We calculate the band gap, effective hole mass and formation energy of 18 crystals of space group P1 with PBEsol in Quantum ESPRESSO, and the following table reports the results. Unlike the other columns, the mean atomic mass requires no calculation, since the formula determines it.

```json
[
  {"crystal": "Mg3ZnSi4As8", "band gap (eV)": 1.052, "hole mass (mₑ)": 0.24, "mean atomic mass (u)": 53, "formation energy (eV/atom)": -0.2438},
  {"crystal": "Zn6AlGa2BN8", "band gap (eV)": 0.865, "hole mass (mₑ)": 1.05, "mean atomic mass (u)": 38, "formation energy (eV/atom)": -0.2679},
  {"crystal": "Ge3Se5O", "band gap (eV)": 0.939, "hole mass (mₑ)": 0.88, "mean atomic mass (u)": 70, "formation energy (eV/atom)": -0.3609},
  {"crystal": "Mg3ZnSi4P8", "band gap (eV)": 1.532, "hole mass (mₑ)": 0.40, "mean atomic mass (u)": 31, "formation energy (eV/atom)": -0.3801},
  {"crystal": "Zn4SiGe2SnN8", "band gap (eV)": 1.669, "hole mass (mₑ)": 0.54, "mean atomic mass (u)": 42, "formation energy (eV/atom)": -0.4027},
  {"crystal": "Al2CdTe2Se2", "band gap (eV)": 0.411, "hole mass (mₑ)": 0.28, "mean atomic mass (u)": 83, "formation energy (eV/atom)": -0.5345},
  {"crystal": "Cd12TeSeS10", "band gap (eV)": 0.673, "hole mass (mₑ)": 0.30, "mean atomic mass (u)": 78, "formation energy (eV/atom)": -0.5883},
  {"crystal": "Li4C2S5O", "band gap (eV)": 1.672, "hole mass (mₑ)": 1.77, "mean atomic mass (u)": 19, "formation energy (eV/atom)": -0.7348},
  {"crystal": "MgZn3Si4N8", "band gap (eV)": 3.434, "hole mass (mₑ)": 1.14, "mean atomic mass (u)": 28, "formation energy (eV/atom)": -1.0229},
  {"crystal": "Mg3ZnSi4N8", "band gap (eV)": 3.711, "hole mass (mₑ)": 1.21, "mean atomic mass (u)": 23, "formation energy (eV/atom)": -1.2145},
  {"crystal": "Zr2HfSi3N8", "band gap (eV)": 2.520, "hole mass (mₑ)": 1.53, "mean atomic mass (u)": 40, "formation energy (eV/atom)": -1.2694},
  {"crystal": "ZrHf2Si3N8", "band gap (eV)": 2.622, "hole mass (mₑ)": 1.57, "mean atomic mass (u)": 46, "formation energy (eV/atom)": -1.2862},
  {"crystal": "Y2Sc4AlGaN8", "band gap (eV)": 0.455, "hole mass (mₑ)": 0.51, "mean atomic mass (u)": 35, "formation energy (eV/atom)": -1.6022},
  {"crystal": "Mg2Zn4CdSnO8", "band gap (eV)": 0.932, "hole mass (mₑ)": 1.72, "mean atomic mass (u)": 42, "formation energy (eV/atom)": -1.6263},
  {"crystal": "AlGa6InO12", "band gap (eV)": 2.150, "hole mass (mₑ)": 3.65, "mean atomic mass (u)": 38, "formation energy (eV/atom)": -1.9913},
  {"crystal": "Nb2SbAsO8", "band gap (eV)": 1.808, "hole mass (mₑ)": 1.02, "mean atomic mass (u)": 43, "formation energy (eV/atom)": -2.0889},
  {"crystal": "ZrHf2Si3O12", "band gap (eV)": 4.739, "hole mass (mₑ)": 2.44, "mean atomic mass (u)": 40, "formation energy (eV/atom)": -3.0747},
  {"crystal": "LaScTaNbO8", "band gap (eV)": 3.513, "hole mass (mₑ)": 1.99, "mean atomic mass (u)": 49, "formation energy (eV/atom)": -3.1701}
]
```

AlGa6InO12 shows the largest effective hole mass in the table (3.65 mₑ), while Mg3ZnSi4As8 shows the smallest (0.24 mₑ). The table shows a general tendency for the formation energy to drop as the effective hole mass grows. Compare Li4C2S5O with Nb2SbAsO8. The effective hole mass of Li4C2S5O is larger (1.77 mₑ against 1.02 mₑ), while its formation energy is higher (-0.7348 eV/atom against -2.0889 eV/atom). The tendency fails again for Zn6AlGa2BN8 and Cd12TeSeS10. Zn6AlGa2BN8 has the larger effective hole mass, 1.05 mₑ against 0.30 mₑ, while its formation energy of -0.2679 eV/atom remains higher than the -0.5883 eV/atom we find for Cd12TeSeS10. In the series Mg3ZnSi4N8 1.21 mₑ, Mg3ZnSi4P8 0.40 mₑ, Mg3ZnSi4As8 0.24 mₑ, one element descends its group and the effective hole mass declines with every substitution. The 7 crystals that contain oxygen have a mean effective hole mass of 1.92 mₑ, the others one of 0.80 mₑ.

Whether every crystal considered here can be made lies beyond what such calculations show. A few exist only on paper.